### Table of density and formation energy for crystals of space group Pm

Using GPAW and r2SCAN, the density and formation energy were calculated for 12 crystals of space group Pm, as listed in the table below.

| crystal | density (g/cm³) | formation energy (eV/atom) |
|---|---|---|
| Hf2SiSnO8 | 7.8 | -2.9448 |
| MgCd3O4 | 5.9 | -1.5511 |
| Ti3MoSi4 | 5.0 | -0.6568 |
| TiPt3Si4 | 10.1 | -0.6111 |
| Zr3WSi2Ge2 | 7.9 | -0.5586 |
| ZrNi2PtSi4 | 7.3 | -0.5079 |
| Al5InSb2As4 | 4.2 | -0.4421 |
| Al2In3AsP2N2 | 4.8 | -0.3336 |
| GaInSbAs | 5.5 | -0.2883 |
| Cu3PS4 | 4.1 | -0.2609 |
| Si3Ge2SnC2 | 4.6 | 0.2623 |
| Si11C5 | 2.7 | 0.5453 |

In general, where the formation energy is higher, the density is lower, with some exceptions. Zr3WSi2Ge2 and MgCd3O4 go against this: Zr3WSi2Ge2 has a formation energy of -0.5586 eV/atom and MgCd3O4 one of -1.5511 eV/atom, but the density is 7.9 g/cm³ for Zr3WSi2Ge2 and 5.9 g/cm³ for MgCd3O4, so that of Zr3WSi2Ge2 is higher. Looking at the density, Si11C5 is at the low end of the table with 2.7 g/cm³ and TiPt3Si4 at the high end with 10.1 g/cm³.